# Table of formation energy, effective electron mass and effective hole mass for crystals of space group C2/m

The following table holds calculated values. It gives the formation energy, effective electron mass and effective hole mass for 8 crystals of space group C2/m. The calculations used PBEsol in CP2K 2026.2.

| crystal | formation energy (eV/atom) | electron mass (mₑ) | hole mass (mₑ) |
|---|---|---|---|
| LaLuSe3 | -1.77 | 0.3 | 0.31 |
| TiGe3O8 | -1.98 | 1.2 | 1.46 |
| ScGa2In3N6 | -0.25 | 0.1 | 0.59 |
| ScInO3 | -2.54 | 0.4 | 2.60 |
| ZrGe3O8 | -2.03 | 0.3 | 1.53 |
| La2LuAlO6 | -3.40 | 0.8 | 1.43 |
| TaSN | -0.96 | 0.9 | 1.03 |
| TaPb2BiO6 | -1.84 | 0.4 | 0.48 |

- ScGa2In3N6 has the highest formation energy in the table, at -0.25 eV/atom. La2LuAlO6 has the lowest, at -3.40 eV/atom.
- Where the effective hole mass is larger, the formation energy is usually lower.
- ScGa2In3N6 and LaLuSe3 go against this tendency. The effective hole mass of ScGa2In3N6 is larger, at 0.59 mₑ against 0.31 mₑ. Yet its formation energy is higher, at -0.25 eV/atom against -1.77 eV/atom.
- The comparison of ZrGe3O8 with La2LuAlO6 also runs against the tendency. The effective hole mass is 1.53 mₑ for ZrGe3O8 and 1.43 mₑ for La2LuAlO6, so it is larger for ZrGe3O8. The formation energy is -2.03 eV/atom for ZrGe3O8 and -3.40 eV/atom for La2LuAlO6, so it is higher for ZrGe3O8.